The values below were calculated, not measured. They cover Young's modulus, Poisson's ratio and density for 15 crystals that contain molybdenum and were obtained with PET-OMat-S in UPET.

```
crystal,Young's modulus (GPa),Poisson's ratio,density (g/cm³)
TaMoCN (Pmm2),555.4,0.231,11.7
AlMo2B2 (Cmmm),373.5,0.250,7.2
Zr3Hf2MoN6 (Cm),350.4,0.266,9.7
WMo2Si6 (C222),325.1,0.233,7.4
Hf2WMoN4 (P4mm),324.0,0.313,13.2
TaNbMoP3 (Amm2),303.9,0.241,8.2
Ta2ReMoP4 (P3m1),302.3,0.261,10.6
TiNbMoC2 (R3m),292.1,0.284,7.1
ReMo2 (Fmmm),287.9,0.327,13.5
MoP (I4_1md),286.8,0.273,7.3
TaWMoAs3 (R3),270.8,0.255,11.3
NbWMo2 (C2/m),256.3,0.324,11.8
AlRu2Mo3 (P4/mmm),239.5,0.324,9.6
MoSiGe (Fdd2),222.4,0.282,7.5
NbRuMo2 (Heusler),218.7,0.336,10.1
```

On the whole, a higher Poisson's ratio went with a lower Young's modulus in this table. Against this tendency, Hf2WMoN4 had a higher Poisson's ratio than TaWMoAs3 (0.313 and 0.255) but a higher Young's modulus (324.0 GPa and 270.8 GPa).